Listed are 11 films with (11-20) faces that contain phosphorus with their surface energy and mean nearest-neighbour distance, all computed at the MACE-MPA-0 level in MACE 0.3.16.

```
crystal            crystal structure    film  surface energy (J/m²)  mean nearest-neighbour distance (Å)
In2AsP(11-20)                   P3m1   8.4 Å                    0.4                                2.574
NaLi5P2(11-20)                  P3m1   6.5 Å                    0.6                                2.532
EuZn2P2(11-20)                 P-3m1   4.0 Å                    0.8                                2.519
TaP(11-20)                   WC type  16.4 Å                    2.0                                2.509
AlInSbP(11-20)                   R3m   4.2 Å                    0.3                                2.464
AlInAsP(11-20)                   R3m  12.4 Å                    0.5                                2.453
AlGa2In2P5(11-20)                R3m   6.0 Å                    0.6                                2.398
Ga2AsP(11-20)                    R3m   6.0 Å                    0.6                                2.369
GaP(11-20)                  wurtzite   7.7 Å                    0.7                                2.342
AlGa4P5(11-20)                   R3m   3.8 Å                    0.7                                2.312
AlGaPN(11-20)                   P3m1   3.5 Å                    0.5                                1.919
```

The mean nearest-neighbour distance ranges from 1.919 Å for AlGaPN(11-20) to 2.574 Å for In2AsP(11-20). In this table, the surface energy does not follow the mean nearest-neighbour distance in any clear way. For EuZn2P2(11-20) the mean nearest-neighbour distance is 2.519 Å and the surface energy is 0.8 J/m². For TaP(11-20) they are 2.509 Å and 2.0 J/m², so only the surface energy differs clearly.